The distance to the site's neighbours and change in volume per atom listed here for 11 zinc-doped crystals are calculated values. We obtained them with SevenNet-0+D3(BJ) in SevenNet.

\begin{tabular}{lrrrr}
\hline
crystal & crystal structure & defect & mean distance to neighbours (Å) & change in volume (\%) \\
\hline
Ga4TeSe3 & P3m1 & Zn-doped, cell of 32 atoms & 2.5771 & 0.0 \\
AlGaIn2P4 & P3m1 & Zn-doped, cell of 32 atoms & 2.4002 & 0.0 \\
Ga2InP3 & P3m1 & Zn-doped, cell of 24 atoms & 2.3727 & -0.1 \\
AlGa5P6 & P3m1 & Zn-doped, cell of 36 atoms & 2.3586 & 0.2 \\
Cs3P2Cl9 & P-3m1 & Zn-doped, cell of 28 atoms & 2.1917 & -0.1 \\
LiTaO3 & R3c & Zn-doped, cell of 70 atoms & 2.1670 & 0.7 \\
Al3GaO6 & R3 & Zn-doped, cell of 40 atoms & 2.0927 & 2.0 \\
ScAl2InO6 & P-3m1 & Zn-doped, cell of 30 atoms & 2.0558 & 2.2 \\
AlGaIn2O6 & P-6m2 & Zn-doped, cell of 40 atoms & 2.0491 & 1.3 \\
Al5HO8 & P6\_3mc & Zn-doped, cell of 28 atoms & 2.0314 & 2.4 \\
Cs2CuAuO2 & C2/m & Zn-doped, cell of 36 atoms & 1.8212 & 1.4 \\
\hline
\end{tabular}

- As a rule, the change in volume per atom is smaller where the distance to the site's neighbours is larger. This is a tendency, not a strict law.
- Compare Zn-doped Ga4TeSe3 with Zn-doped Ga2InP3. Although Zn-doped Ga4TeSe3 has the larger distance to the site's neighbours (2.5771 Å, against 2.3727 Å), its change in volume per atom of 0.0 % is larger than the -0.1 % of Zn-doped Ga2InP3.
- With distances to the site's neighbours of 2.0491 Å and 2.0314 Å, Zn-doped AlGaIn2O6 and Zn-doped Al5HO8 are nearly alike in this respect. Their changes in volume per atom, however, are 1.3 % and 2.4 %.
- Of the crystals in the table, 6 contain oxygen. Their change in volume per atom averages 1.7 %, while the other crystals average 0.0 %.